For this exercise we take 10 crystals of four elements and tabulate their shear modulus and density. Every value was calculated with PBE+D3(BJ), using VASP.

<table>
<tr><th>crystal</th><th>structure</th><th>shear modulus (GPa)</th><th>density (g/cm³)</th></tr>
<tr><td>BiAsTe2Se</td><td>R3m</td><td>27.4</td><td>7.23</td></tr>
<tr><td>BiPTe2Se</td><td>R3m</td><td>29.1</td><td>7.05</td></tr>
<tr><td>PtSnSe2S2</td><td>Pm</td><td>28.5</td><td>6.98</td></tr>
<tr><td>ZrHf2Se5S</td><td>P3m1</td><td>27.2</td><td>6.78</td></tr>
<tr><td>Sn2TeSeS2</td><td>P3m1</td><td>16.0</td><td>5.60</td></tr>
<tr><td>GaInTeSe</td><td>P-3m1</td><td>15.7</td><td>5.49</td></tr>
<tr><td>Cs2GaTlF6</td><td>Fm-3m</td><td>13.6</td><td>5.49</td></tr>
<tr><td>ZrHfSn2S8</td><td>P3m1</td><td>22.9</td><td>4.74</td></tr>
<tr><td>ScNbP2I2</td><td>Pm</td><td>14.0</td><td>4.69</td></tr>
<tr><td>Cs2NaGaF6</td><td>Fm-3m</td><td>19.4</td><td>4.68</td></tr>
</table>

The shear modulus and the density broadly rise together: the crystals with a higher shear modulus are, for the most part, those with a higher density. Compare Cs2NaGaF6 with Cs2GaTlF6: Cs2NaGaF6 has the higher shear modulus, 19.4 GPa as against 13.6 GPa, and yet its density (4.68 g/cm³) is lower than that of Cs2GaTlF6 (5.49 g/cm³).